### Calculated mean nearest-neighbour distance, formation energy and shear modulus for crystals of three elements

Calculated mean nearest-neighbour distance, formation energy and shear modulus for 12 crystals of three elements are tabulated here. Method: PET-OMAD-S, program: UPET.

```
crystal      structure  mean nearest-neighbour distance (Å)  formation energy (eV/atom)  shear modulus (GPa)
GaIn4N5           Imm2                                 2.08                      -0.103                   57
Ti3InN4          Pm-3m                                 2.17                      -1.203                  137
TiTa2C3           Immm                                 2.19                      -0.836                  165
Si6Ge5Sn            Cm                                 2.39                       0.040                   40
V3WSi2            Fmm2                                 2.45                      -0.444                  116
Zn2TeSe           P3m1                                 2.49                      -0.508                   25
AlAgTe2          I-42d                                 2.66                      -0.281                   16
In4SbAs3         P-43m                                 2.67                      -0.152                   25
LiCd2Ru        Heusler                                 2.76                       0.092                   35
LiInSn    half-Heusler                                 2.89                      -0.244                   17
ScInAu2        Heusler                                 2.89                      -0.662                   30
NaAuPb            Fmmm                                 2.96                      -0.216                   10
```

Of all entries, NaAuPb has the largest mean nearest-neighbour distance at 2.96 Å, while GaIn4N5 has the smallest at 2.08 Å. In most cases a higher shear modulus comes with a smaller mean nearest-neighbour distance. ScInAu2 and AlAgTe2 run against this: ScInAu2 has the higher shear modulus (30 GPa against 16 GPa), yet its mean nearest-neighbour distance is larger, 2.89 Å against 2.66 Å.